Using UPET with PET-MAD-S 1.6, we obtained the volume per atom and density of 19 crystals that contain sulfur, listed in the table below.

```
crystal,structure,volume per atom (Å³),density (g/cm³)
CaSO4,Cmcm,12.69,2.969
SnSeSN2,I-4m2,15.51,5.520
TaS,Pnma,15.91,11.117
CuAgS,P4/nmm,16.06,7.013
Pd3Pb2S2,R-3m,20.88,9.062
Zn2CdS3,P3m1,21.41,4.387
MgIn4CuS8,F-43m,21.74,4.384
AlGaIn2S6,Cm,22.31,3.861
Ga2CdS4,Ama2,22.97,3.926
In2S3,P-3m1,23.14,4.676
MgZn2CdSe2S2,P-42m,23.29,4.363
Zn2TeS,P-4m2,23.84,5.057
GeAs2Te2S2,I-4m2,24.67,5.209
Tl4TeC2S,R3m,25.07,8.288
HgSnPb3S5,I4mm,25.85,7.074
Sn3Se2S,Cmmm,26.55,5.693
HgPbTeS,P4/mmm,28.24,8.343
Ta2S5,C2/m,30.07,4.120
BaAu4S6,R-3m,33.16,5.088
```

Sorting the crystals by volume per atom gives no recognizable pattern in the density. To obtain density, divide the mean atomic mass by the volume per atom. When these are given in u and Å³, a factor of 1.6605 yields g/cm³.

A similar volume per atom does not guarantee a similar density. TaS and CuAgS have volumes per atom of 15.91 Å³ and 16.06 Å³ but densities of 11.117 g/cm³ and 7.013 g/cm³. The volume per atom spans from 12.69 Å³ for CaSO4 to 33.16 Å³ for BaAu4S6.